## Computed refractive index, density and static permittivity of selected crystals that contain oxygen

For each of 17 crystals that contain oxygen, the table records the refractive index, density and static permittivity as calculated with PBEsol in the unnamed plane-wave code.

| crystal | structure | long-wavelength refractive index | density (g/cm³) | static relative permittivity |
|---|---|---|---|---|
| Y2ScAu3O6 | C2/m | 2.51 | 8.26 | 13.5 |
| Ba2TaBiO6 | C2/m | 2.38 | 8.14 | 79.0 |
| RbK2Nb3O9 | P3m1 | 2.34 | 4.98 | 37.1 |
| NbInO4 | P2/c | 2.31 | 6.24 | 20.9 |
| Ba2ZnWO6 | Fm-3m | 2.24 | 7.81 | 33.0 |
| CaMg2Hg3O6 | C2/m | 2.22 | 7.55 | 8.5 |
| Ba2ZrSnO6 | P4/mmm | 2.19 | 6.74 | 34.8 |
| V2CdO6 | C2/m | 2.15 | 4.11 | 12.0 |
| LiNbO3 | R-3 | 2.12 | 4.44 | 22.2 |
| Ba2LuSbO6 | Fm-3m | 2.11 | 7.66 | 24.3 |
| SeO2 | P2_12_12_1 | 2.08 | 4.14 | 13.6 |
| ScAlO3 | R3c | 2.06 | 4.09 | 15.5 |
| ScAl2InO6 | Cm | 2.01 | 4.84 | 20.0 |
| Al2O3 | R-3 | 1.78 | 3.76 | 9.5 |
| Na2MoO4 | spinel | 1.71 | 3.65 | 6.4 |
| SnSiO4 | I-4 | 1.63 | 3.27 | 5.1 |
| Si3GeO8 | P1 | 1.46 | 2.24 | 3.7 |

On the whole, the refractive index is higher where the density is higher. One exception is Ba2LuSbO6: its density of 7.66 g/cm³ is higher than the 4.98 g/cm³ of RbK2Nb3O9, but its refractive index, 2.11, is lower than that of RbK2Nb3O9, 2.34. ScAl2InO6 and V2CdO6 also depart from the tendency: ScAl2InO6 has the higher density (4.84 g/cm³ against 4.11 g/cm³), yet its refractive index of 2.01 is lower than the 2.15 of V2CdO6. No crystal in the table exceeds the refractive index of Y2ScAu3O6, which is 2.51, and none falls below that of Si3GeO8, which is 1.46.